Outward shift of the neighbours and maximum shift of a host atom of point defects in crystals that contain yttrium

Logged here are 10 point defects in crystals that contain yttrium with their outward shift of the neighbours and maximum shift of a host atom, computed at the CHGNet 0.3.0 level using the chgnet package.

```
crystal     crystal structure                                             defect  mean outward shift of neighbours (Å)  max. shift of a host atom (Å)
YSc2InN4                 P2/m  In-on-Sc antisite (site 2 of 2), cell of 32 atoms                                   0.0                           0.06
Y2Sc2InN5                 R3m         Sc vacancy (site 1 of 2), cell of 29 atoms                                   0.2                           0.20
YWO4                     Cmmm                  W-on-Y antisite, cell of 24 atoms                                  -0.1                           0.19
YSc4N5                   C2/m         Sc vacancy (site 2 of 2), cell of 29 atoms                                   0.2                           0.24
Y2Sc3N5                  C2/m                 Sc-on-Y antisite, cell of 30 atoms                                  -0.1                           0.09
Y2ScAlN4                P-42m                       Sc vacancy, cell of 31 atoms                                   0.5                           0.50
Y2Sc2AlPN4               Imm2          Y vacancy (site 2 of 2), cell of 29 atoms                                   0.1                           0.17
YAgF4                    R-3m                        Y vacancy, cell of 23 atoms                                   0.5                           1.02
YAl3O6                   C2/m         O vacancy (next to 4 Al), cell of 29 atoms                                   0.1                           0.36
YSc5N6                   P2/m   Y-on-Sc antisite (site 1 of 3), cell of 24 atoms                                   0.1                           0.07
```

On the whole, crystals with a larger outward shift of the neighbours also have a larger maximum shift of a host atom. The tendency is not without exceptions. Compare the Y-on-Sc antisite in YSc5N6 and the W-on-Y antisite in YWO4. Although the Y-on-Sc antisite in YSc5N6 has the larger outward shift of the neighbours (0.1 Å, with -0.1 Å for the W-on-Y antisite in YWO4), its maximum shift of a host atom is smaller, at 0.07 Å against 0.19 Å. The 7 crystals that contain scandium have a mean maximum shift of a host atom of 0.19 Å, against 0.52 Å for the others.